### Calculated minimum direct gap and mean nearest-neighbour distance across crystals of space group I4/mcm

We compute the minimum direct gap and mean nearest-neighbour distance of 8 crystals of space group I4/mcm with PBEsol, using VASP, and collect the results in the table.

```
crystal  minimum direct gap (eV)  mean nearest-neighbour distance (Å)
TiZnO3                      1.53                                1.972
MnZnO3                      0.22                                1.903
BaZrO3                      3.11                                2.254
CdTiO3                      1.80                                2.023
CsInS2                      2.14                                2.738
K3ZnCl5                     4.31                                2.662
MgZrO3                      2.00                                2.107
LaGaO3                      3.65                                2.067
```

CsInS2 shows the largest mean nearest-neighbour distance in the table (2.738 Å), while MnZnO3 shows the smallest (1.903 Å). Crystals with a larger mean nearest-neighbour distance mostly have a larger minimum direct gap as well. CsInS2 and LaGaO3 run against this tendency: CsInS2 has the larger mean nearest-neighbour distance of the two (2.738 Å against 2.067 Å), yet its minimum direct gap, 2.14 eV, is smaller than that of LaGaO3, 3.65 eV.